Crystals of space group P4/mmm that contain platinum compared by Fermi velocities

The table lists the Fermi velocities of 9 crystals of space group P4/mmm that contain platinum, calculated with LDA in FLEUR MaX-R8.1. Before these calculations, the structures had been relaxed with a different method, PBE. Unlike the calculated properties, the mean atomic mass requires nothing beyond the formula.

```
crystal  mean Fermi velocity (×10⁵ m/s)  mean atomic mass (u)
PtRh                              3.971                   149
NiAgPt2                           3.109                   139
CuPt                              4.016                   129
CoPt                              3.704                   127
FePt                              4.651                   125
MnPt                              4.286                   125
Pt2SiGe                           7.260                   123
Ga2Pt                             7.494                   112
Al2CoPt                           4.470                    77
```

The Fermi velocity is highest for Ga2Pt (7.494 ×10⁵ m/s) and lowest for NiAgPt2 (3.109 ×10⁵ m/s). As a rule, a higher Fermi velocity goes with a lower mean atomic mass, though not in every case. Pt2SiGe and Al2CoPt run against this tendency. Although the Fermi velocity of Pt2SiGe is higher, 7.260 ×10⁵ m/s as against 4.470 ×10⁵ m/s, its mean atomic mass (123 u) is higher than that of Al2CoPt (77 u).